## Oxygen vacancies: defect formation energy and density of states near the Fermi level

Using PBE as implemented in Quantum ESPRESSO, we obtain the defect formation energy and density of states near the Fermi level of 10 oxygen vacancies, shown in the table.

```
crystal	crystal structure	defect	defect formation energy (eV)	DOS within 0.4 eV of the Fermi level (states/eV per atom)
RuO2	P4_2/mnm	O vacancy, cell of 23 atoms	2.02	0.726
IrO2	P4_2/mnm	O vacancy, cell of 23 atoms	2.13	0.501
IrWO6	P4/mmm	O vacancy (next to 2 Ir), cell of 31 atoms	2.40	0.509
Ir3RuO8	Cmmm	O vacancy (site 2 of 3), cell of 23 atoms	3.32	0.495
TiIrO4	Cmmm	O vacancy (next to 2 Ir and 1 Ti), cell of 23 atoms	3.45	0.446
TiVO4	Cmmm	O vacancy (next to 2 Ti and 1 V), cell of 23 atoms	3.72	0.464
WSiGe2O8	Immm	O vacancy (next to 2 Ge and 1 W), cell of 23 atoms	4.01	0.247
Ti2O	CdI2 type	O vacancy, cell of 26 atoms	5.27	0.533
Ba3Ti2TaO9	P4/mmm	O vacancy (site 4 of 4), cell of 29 atoms	5.82	0.329
Sr3Ti2NbO9	P4/mmm	O vacancy (site 3 of 4), cell of 29 atoms	6.08	0.290
```

The O vacancy in RuO2 has the highest density of states near the Fermi level in the table (0.726 states/eV per atom), and the O vacancy in WSiGe2O8 has the lowest density of states near the Fermi level (0.247 states/eV per atom). In most cases, the crystal with the higher defect formation energy has the lower density of states near the Fermi level. The tendency does not hold for the O vacancy in Ti2O and the O vacancy in Ir3RuO8. With a defect formation energy of 5.27 eV, the O vacancy in Ti2O exceeds the O vacancy in Ir3RuO8 (3.32 eV) in this respect, but its density of states near the Fermi level of 0.533 states/eV per atom is higher than that of the O vacancy in Ir3RuO8, which is 0.495 states/eV per atom. The O vacancy in Ba3Ti2TaO9 also departs from the trend. It has the higher defect formation energy (5.82 eV against 4.01 eV for the O vacancy in WSiGe2O8), yet its density of states near the Fermi level is higher (0.329 states/eV per atom against 0.247 states/eV per atom). Each defect is neutral, and its energy refers to exchange of atoms with the pure elements.